# Data set: outward shift of the neighbours and defect formation energy of point defects in crystals that contain copper

This data set lists the outward shift of the neighbours and defect formation energy of 11 point defects in crystals that contain copper. All values were calculated with PET-OMat-S+D3(BJ) in UPET.

| crystal | crystal structure | defect | mean outward shift of neighbours (Å) | defect formation energy (eV) |
|---|---|---|---|---|
| CuAgHgSnTe4 | I-4 | Sn vacancy, cell of 31 atoms | -0.437 | 1.98 |
| Cu3TeS3Cl | R3m | Te vacancy, cell of 31 atoms | -0.309 | 1.87 |
| CuI | zinc blende | Cu vacancy, cell of 31 atoms | -0.125 | -1.33 |
| Cu2ZnSnS4 | I-42m | Cu vacancy, cell of 31 atoms | -0.100 | 0.58 |
| InCuPI | I2_12_12_1 | P vacancy, cell of 31 atoms | -0.090 | 1.06 |
| AlCuBrN | I2_12_12_1 | Cu vacancy, +1.6% biaxial strain in the (001) plane, cell of 31 atoms | 0.002 | 0.79 |
| Li5CuSO2 | P4/mmm | S vacancy, cell of 35 atoms | 0.027 | 5.51 |
| GaInCu2O4 | Pmma | Ga-on-Cu antisite (site 2 of 2), cell of 32 atoms | 0.036 | -0.02 |
| CuIrGeS4 | Imma | S-on-Ir antisite, cell of 28 atoms | 0.067 | 2.98 |
| Cu3BiSe2ClO8 | Pmmn | Cu-on-Se antisite, cell of 30 atoms | 0.211 | 2.62 |
| GaCuI4 | I-4 | Ga-on-Cu antisite, cell of 30 atoms | 0.455 | 0.32 |

There is no discernible trend connecting defect formation energy with outward shift of the neighbours in this set. At 0.455 Å, the outward shift of the neighbours of the Ga-on-Cu antisite in GaCuI4 is the largest in the table, whereas that of the Sn vacancy in CuAgHgSnTe4, at -0.437 Å, is the smallest.

Only neutral defects are included. Their energies are for atoms exchanged with the pure elements.